For 10 crystals of space group Cm that contain oxygen, the table gives the effective hole mass and band gap obtained from PBE calculations in VASP.

| crystal | hole mass (mₑ) | band gap (eV) |
|---|---|---|
| KZrTiBiO6 | 1.0 | 3.06 |
| WMoPb4O10 | 2.4 | 3.04 |
| Sc2HfSiO7 | 3.2 | 4.44 |
| Lu4S5O | 0.5 | 1.84 |
| HfPbO3 | 0.9 | 1.58 |
| Y4S5O | 0.5 | 1.91 |
| BiSb3PClO4 | 0.8 | 0.57 |
| YSc3ZrHfO10 | 1.7 | 4.44 |
| MgSn5O6 | 1.1 | 1.18 |
| ScAl3O6 | 2.4 | 4.31 |

Taken over the whole table, a larger band gap is mostly found together with a larger effective hole mass. With an effective hole mass of 1.1 mₑ, MgSn5O6 exceeds Y4S5O (0.5 mₑ) in this respect, yet the band gap of MgSn5O6, 1.18 eV, is smaller than that of Y4S5O, 1.91 eV. Averaged over the 3 crystals that contain scandium, the band gap comes to 4.40 eV. For the others the mean is 1.88 eV.